Calculated band gap, density and volume per atom of crystals that contain chlorine

The following data cover 14 crystals that contain chlorine. Their band gap, density and volume per atom were calculated with optB88-vdW, using CP2K. The mean atomic mass is not a calculated result but follows from the formula.

| crystal | structure | band gap (eV) | density (g/cm³) | volume per atom (Å³) | mean atomic mass (u) |
|---|---|---|---|---|---|
| Pb3As4P2Cl4 | P3m1 | 0.00 | 5.08 | 28.26 | 86.5 |
| TaWAs2Cl2 | P-6m2 | 0.00 | 8.29 | 19.54 | 97.6 |
| Cs2AuSbCl6 | Fm-3m | 0.21 | 4.27 | 31.04 | 79.7 |
| Cs2SnBr4Cl2 | I4/mmm | 1.01 | 4.17 | 34.27 | 86.1 |
| TaSbCl8 | Cmmm | 1.27 | 3.57 | 27.29 | 58.6 |
| AuCl | P4_2/ncm | 1.62 | 7.69 | 25.10 | 116.2 |
| KInBrCl | Amm2 | 1.67 | 3.53 | 31.68 | 67.3 |
| KNbCl6 | I-4m2 | 1.89 | 2.46 | 29.10 | 43.1 |
| KNbCl6 | P2_1 | 2.04 | 2.51 | 28.46 | 43.1 |
| Cd3BrCl3F2 | Fmm2 | 2.32 | 3.63 | 28.55 | 62.4 |
| ZrCl4 | C2/c | 3.31 | 2.89 | 26.78 | 46.6 |
| Cs2NaAlCl6 | Fm-3m | 3.95 | 3.25 | 26.98 | 52.8 |
| AlCl3 | C2/m | 4.99 | 2.50 | 22.14 | 33.3 |
| CsCl | CsCl type | 5.19 | 3.94 | 35.45 | 84.2 |

The density of KNbCl6 (P2_1), 2.51 g/cm³, is close to that of AlCl3, 2.50 g/cm³. Their band gaps, however, are 2.04 eV and 4.99 eV. The densities and band gaps broadly run in opposite directions: crystals with a higher density mostly show a smaller band gap. The tendency does not hold for CsCl and KNbCl6 (I-4m2). Here the crystal with the higher density, CsCl (3.94 g/cm³ against 2.46 g/cm³), has the larger band gap (5.19 eV against 1.89 eV).